In this example, SIESTA and vdW-DF-cx were used to calculate the density of states near the Fermi level and lattice parameter a for 11 crystals of the CdI2 type, and the results are collected in the table below. The column with the mean atomic mass is worked out from the formula and is not an output of the calculations.

```
crystal	DOS within 0.2 eV of the Fermi level (states/eV per atom)	mean atomic mass (u)	a (Å)
Co2Ag	0.7	75	2.630
CoN2	0.8	29	2.728
VS2	0.7	38	3.167
NbS2	0.6	52	3.329
TiS2	0.2	37	3.378
TiSe2	0.3	69	3.536
NiSe2	0.5	72	3.577
GeSe2	0.3	77	3.658
CoI2	1.1	104	3.877
PdTe2	0.5	121	4.067
SnTe2	0.6	125	4.378
```

The largest lattice parameter a belongs to SnTe2, at 4.378 Å. At the other end sits Co2Ag, whose lattice parameter a of 2.630 Å is the smallest in the table. One trend stands out: when the lattice parameter a is larger, the mean atomic mass is in most cases higher too.

Not every pair follows it. Compare TiS2 and Co2Ag: the lattice parameter a of TiS2 is 3.378 Å, that of Co2Ag is 2.630 Å, but for the mean atomic mass we find 37 u for TiS2 and 75 u for Co2Ag, so the mean atomic mass of TiS2 is lower. Of the crystals listed, 3 contain cobalt. Their mean lattice parameter a is 3.078 Å, while the others have a mean of 3.636 Å.